### Computed band gaps of crystals of three elements

I calculated the band gaps of 8 crystals of three elements with PBEsol, using GPAW, and collected the results in the following table. Before these calculations, all structures had been relaxed with r2SCAN. No calculation was needed for the mean atomic mass, as it was obtained from the formula of each crystal. Calculations with PBEsol usually give band gaps below the measured values.

```
crystal   structure  band gap (eV)  mean atomic mass (u)
TaNb2W3        Amm2           0.00                 153.0
Y5In3O12         P1           3.01                  49.0
CuAuSn8        C222           0.00                 121.0
YGaO3          Pnma           3.90                  41.3
Na3BiO4        P2/c           1.16                  42.7
CuPd2Sn     Heusler           0.00                  98.8
AlAgSe2    P6_3/mmc           0.80                  73.2
TaInO4         P2/c           3.44                  60.0
```

The mean band gap was 2.88 eV for the 4 crystals that contain oxygen and 0.20 eV for the remaining ones. I found that a higher mean atomic mass usually went together with a smaller band gap. An exception to this was TaInO4: its mean atomic mass (60.0 u) was higher than that of Na3BiO4 (42.7 u), but its band gap (3.44 eV) was larger than that of Na3BiO4 (1.16 eV).